Fermi velocity and density of states near the Fermi level for crystals that contain aluminium

We calculated Fermi velocity and density of states near the Fermi level for 10 crystals that contain aluminium. The method was LDA. The program was FLEUR MaX-R8.1. The results are listed below. Unlike the other columns, the mean atomic mass needs no calculation. It is fixed by the formula.

```
crystal,mean Fermi velocity (×10⁵ m/s),DOS within 0.2 eV of the Fermi level (states/eV per atom),mean atomic mass (u)
AlOs2Mo (Heusler),3.71,0.58,125.85
TiAlW2 (Heusler),3.02,1.42,110.63
TiAlMo2 (Heusler),3.15,1.42,66.69
AlRu (CsCl type),5.80,0.76,64.03
AlNi2Mo (Heusler),3.36,0.80,60.08
AlFe2Mo (Heusler),1.87,0.95,58.66
TiAlNi2 (Heusler),2.92,0.84,48.06
ZnAl (P4/mmm),13.89,0.38,46.18
AlCu (WC type),8.15,0.24,45.26
TiAl3 (I4/mmm),4.66,0.42,32.20
```

The Fermi velocity ranges from 1.87 ×10⁵ m/s for AlFe2Mo to 13.89 ×10⁵ m/s for ZnAl. Crystals with a higher density of states near the Fermi level mostly have a lower Fermi velocity.

TiAlMo2 and TiAlNi2 are one exception to this. The density of states near the Fermi level of TiAlMo2 is higher (1.42 states/eV per atom against 0.84 states/eV per atom). Its Fermi velocity is higher (3.15 ×10⁵ m/s against 2.92 ×10⁵ m/s). The 4 crystals that contain molybdenum have a mean Fermi velocity of 3.02 ×10⁵ m/s. The others have a mean of 6.41 ×10⁵ m/s.